Effective electron mass, band gap and volume per atom of crystals of space group P-4m2

We calculated the effective electron mass, band gap and volume per atom of 6 crystals of space group P-4m2 with mBEEF, using VASP, and collected the results in the table. The mean atomic mass column needs no calculation of the crystal. The formula fixes it.

| crystal | electron mass (mₑ) | band gap (eV) | mean atomic mass (u) | volume per atom (Å³) |
|---|---|---|---|---|
| Mg2SeS | 0.30 | 3.95 | 39.91 | 24.3 |
| Be4Te3Se | 0.39 | 2.52 | 62.23 | 21.0 |
| Al2CS | 0.28 | 0.90 | 24.51 | 15.1 |
| Na4InBH8Cl2O8 | 0.58 | 4.42 | 17.69 | 11.6 |
| Al2CO | 0.29 | 1.59 | 20.49 | 11.0 |
| InBN2 | 0.18 | 1.14 | 38.41 | 10.0 |

Among these crystals, InBN2 has the smallest effective electron mass (0.18 mₑ) and Na4InBH8Cl2O8 the largest (0.58 mₑ). In most cases a crystal with a larger effective electron mass than another also has a larger band gap. One pair that goes against it is Be4Te3Se (effective electron mass 0.39 mₑ, band gap 2.52 eV) and Mg2SeS (effective electron mass 0.30 mₑ, band gap 3.95 eV). Be4Te3Se has the larger effective electron mass, yet its band gap is smaller.